Calculated distance to the site's neighbours, gap between filled and empty levels and maximum atomic spin moment for point defects in crystals that contain oxygen

So what's in the table: 7 point defects in crystals that contain oxygen, with distance to the site's neighbours, gap between filled and empty levels and maximum atomic spin moment for each, worked out using HSE06 in the unnamed code.

| crystal | crystal structure | defect | mean distance to neighbours (Å) | gap between filled and empty levels (eV) | max. spin moment of an atom (μB) |
|---|---|---|---|---|---|
| ZrSiO4 | I4_1/amd | Sb-doped, cell of 48 atoms | 2.235 | 1.244 | 0.28 |
| Nb2O5 | C2/c | H-doped, cell of 28 atoms | 2.191 | 1.190 | 0.41 |
| NiO | R-3m | Si-doped, cell of 64 atoms | 2.185 | 1.707 | 1.71 |
| Ca2SnO4 | Pbam | Au-doped, cell of 28 atoms | 2.139 | 1.611 | 0.34 |
| LaTaO4 | Cmc2_1 | Sn-doped, cell of 24 atoms | 2.045 | 2.163 | 0.77 |
| Si2N2O | Cmc2_1 | Au-doped, cell of 40 atoms | 2.027 | 1.683 | 0.30 |
| YVO4 | I4_1/a | Hf-doped, cell of 24 atoms | 1.968 | 0.276 | 0.35 |

Between maximum atomic spin moment and distance to the site's neighbours there's no clear relation in this table. Sb-doped ZrSiO4 has the largest distance to the site's neighbours here, 2.235 Å. At the other end is Hf-doped YVO4, with 1.968 Å.